Listed here are 8 crystals of space group C2 with their band gap and maximum zone-centre phonon frequency without LO shift. I obtained every value from PBEsol calculations run in GPAW 26.7.0.

| crystal | band gap (eV) | max. phonon at Γ, no LO shift (cm⁻¹) |
|---|---|---|
| Nb6As5P | 0.000 | 366 |
| HfTiSe2S2 | 1.279 | 408 |
| TaNb3P4 | 0.000 | 413 |
| Al2Cu2SeS3 | 1.472 | 431 |
| Si5Ge2C3 | 0.450 | 730 |
| Li6HS2I | 2.941 | 1038 |
| Si3SnO8 | 3.534 | 1147 |
| GeC3O8 | 3.942 | 1208 |

The maximum zone-centre phonon frequency without LO shift ranges from 366 cm⁻¹ for Nb6As5P to 1208 cm⁻¹ for GeC3O8. On the whole, the band gap rises with the maximum zone-centre phonon frequency without LO shift, though not for every pair. The tendency does not hold for TaNb3P4 and HfTiSe2S2. Although TaNb3P4 has the higher maximum zone-centre phonon frequency without LO shift, 413 cm⁻¹ compared with 408 cm⁻¹, its band gap of 0.000 eV is smaller than the 1.279 eV of HfTiSe2S2. I expect the band gaps from PBEsol to be smaller than measured ones, as is usual for this method. I cannot tell from these calculations whether every crystal listed can be made, and some are known only on paper.